The surface energy and mean nearest-neighbour distance given below for 7 films with (010) faces were obtained from PET-OMat-S calculations performed with UPET.

```
crystal,crystal structure,film,surface energy (J/m²),mean nearest-neighbour distance (Å)
TlBS3(010),P2_1/c,17.6 Å,0.0,2.18
Al2GaP3(010),Imm2,5.8 Å,1.0,2.35
Al5Cu4Ag(010),Cm,4.1 Å,1.1,2.52
HfTiSi4(010),Amm2,7.2 Å,1.8,2.50
FeCo2Pt3(010),C2/m,5.7 Å,2.2,2.63
Ta2AsP(010),Imm2,6.8 Å,2.4,2.52
VPt2(010),Immm,7.6 Å,2.5,2.65
```

- On the whole, the surface energy tends to be higher where the mean nearest-neighbour distance is larger.
- Al5Cu4Ag(010) and HfTiSi4(010) provide a counterexample. The mean nearest-neighbour distance of Al5Cu4Ag(010) is larger (2.52 Å against 2.50 Å), but the surface energy of Al5Cu4Ag(010) is lower (1.1 J/m² against 1.8 J/m²).
- The values of surface energy span the interval between 0.0 J/m², for TlBS3(010), and 2.5 J/m², for VPt2(010).